### Crystals of space group Pmc2_1 compared by minimum direct gap, lattice parameter a, formation energy and effective electron mass

Below are 7 crystals of space group Pmc2_1 with their minimum direct gap, lattice parameter a, formation energy and effective electron mass, each calculated with PBE+D3(BJ) using VASP 6.6.1.

| crystal | minimum direct gap (eV) | a (Å) | formation energy (eV/atom) | electron mass (mₑ) |
|---|---|---|---|---|
| Sb4Se3S3 | 0.94 | 3.92 | −0.3215 | 0.4 |
| Sb2SeSI2 | 1.42 | 4.08 | −0.5054 | 0.3 |
| BiSbSe2I2 | 1.42 | 4.16 | −0.5273 | 0.3 |
| BiSbS2I2 | 1.68 | 4.10 | −0.5893 | 0.3 |
| Sn2SeS3 | 0.85 | 3.71 | −0.4812 | 0.3 |
| BiSbTe3 | 0.36 | 4.28 | −0.1265 | 0.1 |
| SrH4O3 | 4.49 | 3.67 | −1.6182 | 0.5 |

Formation energy and minimum direct gap mostly move in opposite directions here. Sb4Se3S3 runs against this: its formation energy is higher than that of Sn2SeS3 (−0.3215 eV/atom against −0.4812 eV/atom), but its minimum direct gap is larger (0.94 eV against 0.85 eV). The highest formation energy belongs to BiSbTe3, the lowest to SrH4O3.